## The formation energy, volume per atom and maximum atomic spin moment of crystals that contain manganese

For 9 crystals that contain manganese, we calculated the formation energy, volume per atom and maximum atomic spin moment with PBE in VASP, and the results are listed in the table. The mean atomic mass follows from the formula of each crystal and was not calculated.

```
crystal	structure	formation energy (eV/atom)	volume per atom (Å³)	mean atomic mass (u)	max. spin moment of an atom (μB)
Na6MnP4	P6_3mc	-0.323	22.68	28.80	1.5
Mn3Fe2	I4/mmm	0.093	11.12	55.30	2.1
Mn4Cr4Ge7	I4/mmm	0.058	14.16	62.41	2.4
Mn5Ge4Sn3	I4mm	0.054	17.16	76.78	2.4
Sc3Mn3B	Fd-3m	-0.032	16.49	44.36	2.8
Mn4Co10WGe5	R-3m	-0.176	12.08	67.80	3.2
LaMnAs	Amm2	-0.662	22.70	89.59	3.3
Mg3MnNi8Sn4	Pm-3m	-0.257	14.54	67.01	3.5
Mn2CdTe3	P-6m2	-0.173	25.51	100.85	4.1
```

As a rule, the crystals with a higher mean atomic mass also have a larger maximum atomic spin moment, though the rule is not strict. A counterexample is Mn5Ge4Sn3, which has a higher mean atomic mass than Mg3MnNi8Sn4 (76.78 u against 67.01 u) and still a maximum atomic spin moment that is smaller (2.4 μB against 3.5 μB). The maximum atomic spin moment runs from 1.5 μB for Na6MnP4 up to 4.1 μB for Mn2CdTe3.